Using LDA as implemented in Quantum ESPRESSO, we computed the lattice parameter a, refractive index and static permittivity of 10 crystals with the zinc-blende structure. The table below summarizes these values.

```
crystal  a (Å)  long-wavelength refractive index  static relative permittivity
AlSb      6.11                             3.431                         13.19
AlAs      5.64                             3.090                         11.50
GaN       4.46                             2.397                         10.08
ZnS       5.29                             2.487                          8.78
BeTe      5.56                             2.753                          8.50
MgTe      6.37                             2.375                          7.86
BeSe      5.08                             2.477                          7.66
BN        3.58                             2.136                          6.73
MgO       4.52                             1.745                          5.76
LiF       4.20                             1.392                          4.06
```

Of all the entries, MgTe reaches the largest lattice parameter a, 6.37 Å, whereas BN shows the smallest, 3.58 Å. There is a broad tendency for the refractive index to be higher in crystals whose lattice parameter a is larger. Compare MgTe with ZnS. The lattice parameter a is larger for MgTe (6.37 Å against 5.29 Å), but the refractive index of MgTe is lower (2.375 against 2.487).